The table lists 11 crystals that contain phosphorus together with their volume per atom and density, calculated with GFN1-xTB in tblite. The column of mean atomic masses does not derive from the calculations. It follows from the composition given by the formula.

| crystal | structure | volume per atom (Å³) | density (g/cm³) | mean atomic mass (u) |
|---|---|---|---|---|
| AlGa7As5P3 | Cm | 23.1 | 4.414 | 61 |
| AlIn2P3 | I-4m2 | 24.6 | 3.939 | 58 |
| Al2In2AsP3 | P3m1 | 23.8 | 3.941 | 56 |
| Al5Ga3As7P | Cm | 22.4 | 4.172 | 56 |
| Ga5AsP4 | I-4m2 | 22.8 | 3.991 | 55 |
| Al6Ga2As7P | Cm | 22.1 | 4.022 | 54 |
| Al5Ga3As4P4 | Cm | 23.4 | 3.398 | 48 |
| Al2Ga3P5 | I-4m2 | 22.0 | 3.150 | 42 |
| Al5GaAs2P4 | Pm | 21.6 | 3.066 | 40 |
| GaB3P2N2 | R3m | 10.7 | 3.733 | 24 |
| B4PN3 | Pm-3m | 7.0 | 3.437 | 15 |

A higher density goes, as a rule, with a higher mean atomic mass. The tendency does not hold for Al6Ga2As7P and AlIn2P3. With a density of 4.022 g/cm³, Al6Ga2As7P exceeds AlIn2P3 (3.939 g/cm³), but the mean atomic mass of Al6Ga2As7P, 54 u, is lower than that of AlIn2P3, 58 u. With almost equal density, at 3.398 g/cm³ for Al5Ga3As4P4 and 3.437 g/cm³ for B4PN3, the two crystals differ distinctly in mean atomic mass, at 48 u and 15 u respectively.